## Maximum zone-centre phonon frequency without LO shift and Young's modulus of crystals of four elements

For 11 crystals of four elements, the maximum zone-centre phonon frequency without LO shift and Young's modulus were calculated with PBEsol in GPAW and are given in the table.

| crystal | structure | max. phonon at Γ, no LO shift (cm⁻¹) | Young's modulus (GPa) |
|---|---|---|---|
| KHfPBr2 | P-6m2 | 324.42 | 21 |
| CsSr2AsI2 | P-6m2 | 167.03 | 32 |
| InCdBiTe | R3m | 152.54 | 40 |
| K2Sn2TeC | P3m1 | 419.09 | 47 |
| AgBi2S3Br | P2_1/m | 288.93 | 52 |
| Zn2HgTe2Se | I-4m2 | 191.75 | 54 |
| MgSnAsP | I2_12_12_1 | 338.75 | 62 |
| Al4SbAs2P | Pm | 402.48 | 95 |
| B4Sb2AsP | I-42m | 701.16 | 253 |
| HfTa2Si4Ge2 | C222 | 396.04 | 318 |
| TiNb2AlC2 | P6_3/mmc | 670.75 | 332 |

Among these crystals, the maximum zone-centre phonon frequency without LO shift is highest for B4Sb2AsP (701.16 cm⁻¹) and lowest for InCdBiTe (152.54 cm⁻¹). Crystals with a higher maximum zone-centre phonon frequency without LO shift tend to have a higher Young's modulus. Compared with MgSnAsP, K2Sn2TeC goes against the tendency. Its maximum zone-centre phonon frequency without LO shift is higher (419.09 cm⁻¹ against 338.75 cm⁻¹), but its Young's modulus is lower (47 GPa against 62 GPa). Another exception concerns KHfPBr2 and InCdBiTe. The maximum zone-centre phonon frequency without LO shift of KHfPBr2 is higher (324.42 cm⁻¹ against 152.54 cm⁻¹), but its Young's modulus is lower (21 GPa against 40 GPa for InCdBiTe).